Outward shift of the neighbours, defect formation energy and maximum gap near the Fermi level of point defects in crystals that contain sulfur

We calculate the outward shift of the neighbours, defect formation energy and maximum gap near the Fermi level of 7 point defects in crystals that contain sulfur with r2SCAN, running the unnamed code, and collect the results in this table.

| crystal | crystal structure | defect | mean outward shift of neighbours (Å) | defect formation energy (eV) | max. gap near the Fermi level (eV) |
|---|---|---|---|---|---|
| Pb8Te4Se3S | C2/m | Te vacancy (site 1 of 2), cell of 31 atoms | -0.1 | 2.4 | 0.29 |
| TiS3 | – | Ti vacancy, sheet, cell of 31 atoms | 0.3 | 2.6 | 0.39 |
| SnPS3 | Pc | S-on-P antisite (site 2 of 2), cell of 40 atoms | 0.2 | 2.9 | 1.20 |
| NbReMoS6 | – | S vacancy (next to 2 Mo and 1 Nb), sheet, cell of 26 atoms | 0.0 | 2.9 | 0.97 |
| Zn5Se2S3 | R3m | S vacancy (site 1 of 3), cell of 29 atoms | -0.1 | 4.0 | 2.08 |
| MgZnCd2S4 | P3m1 | S vacancy (next to 1 Mg and 3 Zn), cell of 31 atoms | 0.0 | 4.3 | 1.57 |
| ZnS | R3m | S-on-Zn antisite (site 5 of 5), cell of 30 atoms | 0.1 | 6.4 | 1.32 |

The S vacancy in Zn5Se2S3 has the largest maximum gap near the Fermi level in the table, at 2.08 eV, and the Te vacancy in Pb8Te4Se3S has the smallest, at 0.29 eV. Crystals with a higher defect formation energy mostly have a larger maximum gap near the Fermi level as well. Compare the S-on-Zn antisite in ZnS with the S vacancy in Zn5Se2S3: the S-on-Zn antisite in ZnS has a higher defect formation energy (6.4 eV against 4.0 eV), and still its maximum gap near the Fermi level is smaller (1.32 eV against 2.08 eV). For the 3 crystals that contain zinc, the maximum gap near the Fermi level averages 1.66 eV, compared with 0.71 eV for the rest. The defects are neutral, and their energies refer to atoms exchanged with the pure elements.